# The volume per atom and density of crystals that contain hafnium

Using UPET with PET-OMAD-S, the volume per atom and density were calculated for 7 crystals that contain hafnium, and the results are gathered in the table. The mean atomic mass is not a calculated result but follows directly from the chemical formula.

```
crystal     structure  mean atomic mass (u)  volume per atom (Å³)  density (g/cm³)
Hf3W3BiSb          R3                 177.2                  18.7           15.746
Hf2Nb4C3         C2/m                  85.0                  14.5            9.716
BaSrHf2O6        Pmm2                  67.8                  14.0            8.021
SrHfO3         I4/mcm                  62.8                  13.4            7.769
ZrHfNb3CN4       Imm2                  61.6                  11.1            9.232
ZrHf2O6         P-3m1                  60.5                  10.7            9.424
Sr3Hf2SnO9      P-3m1                  58.8                  13.6            7.179
```

The largest volume per atom in the table belongs to Hf3W3BiSb (18.7 Å³), and the smallest to ZrHf2O6 (10.7 Å³). Broadly, crystals with a higher mean atomic mass also tend to have a larger volume per atom. ZrHfNb3CN4 does not fit this tendency: its mean atomic mass is higher than that of Sr3Hf2SnO9 (61.6 u against 58.8 u), yet its volume per atom is smaller (11.1 Å³ against 13.6 Å³).